The table that follows gathers 9 crystals that contain lead together with their minimum direct gaps. The values are not measured but calculated, with G0W0@PBE as implemented in VASP. The geometries come from an earlier relaxation with rVV10. The column of mean atomic masses stands apart from the others: its values follow from the composition alone.

| crystal | structure | mean atomic mass (u) | minimum direct gap (eV) |
|---|---|---|---|
| PbI2 | R-3m | 153.67 | 3.02 |
| PbI2 | P6_3mc | 153.67 | 3.01 |
| Pb2SeS | P4/nmm | 131.36 | 0.71 |
| PbBr2 | P6_3mc | 122.34 | 3.55 |
| SrPbPBr | Pmm2 | 101.42 | 2.00 |
| PbAs2Te2S2 | R-3m | 96.62 | 0.57 |
| PbCl2 | P6_3mc | 92.70 | 4.84 |
| SrPbPCl | Pmm2 | 90.31 | 2.08 |
| TiSnPb2O6 | P4mm | 67.70 | 3.35 |

For these crystals, minimum direct gap and mean atomic mass seem to vary independently of one another. Going down the group in the series PbCl2 4.84 eV, PbBr2 3.55 eV, PbI2 (P6_3mc) 3.01 eV, I find that the minimum direct gap decreases at every step. Of the crystals in the table, PbCl2 has the largest minimum direct gap, 4.84 eV, and PbAs2Te2S2 the smallest, 0.57 eV.

I should add that these calculations say nothing about whether each of these crystals can actually be made. Some are known only from calculations.